Each row holds one of 17 crystals of space group Pmm2 that contain selenium. The columns give the bulk modulus and band gap, calculated with PBE in VASP.

| crystal | bulk modulus (GPa) | band gap (eV) |
|---|---|---|
| CaCdSeS | 41 | 1.702 |
| MgCdSeS | 50 | 1.571 |
| Mg2Cd2TeSe3 | 42 | 1.011 |
| ZnBe2CdTeSe3 | 57 | 0.965 |
| ZnCdSeS | 55 | 0.881 |
| Zn4Te2SeS | 51 | 0.866 |
| Be2Cd2TeSe3 | 54 | 0.828 |
| Zn3CdTe2SeS | 48 | 0.684 |
| MgCd2HgSe4 | 44 | 0.456 |
| ZnCd3Te2SeS | 44 | 0.454 |
| MgPbSeS | 37 | 0.393 |
| Zn2Cd2TeSe3 | 47 | 0.380 |
| Cd4TeSe2S | 44 | 0.325 |
| Zn2Hg2SeS3 | 56 | 0.268 |
| ZnHgTeSe | 43 | 0.000 |
| SnPbSeS | 40 | 0.000 |
| CdHgSeS | 47 | 0.000 |

The band gap varies without a clear pattern when the crystals are compared by bulk modulus. Among the crystals, 4 contain mercury. Their mean band gap is 0.181 eV, against 0.774 eV for the rest.

Band gaps from PBE are usually too small compared with measurement.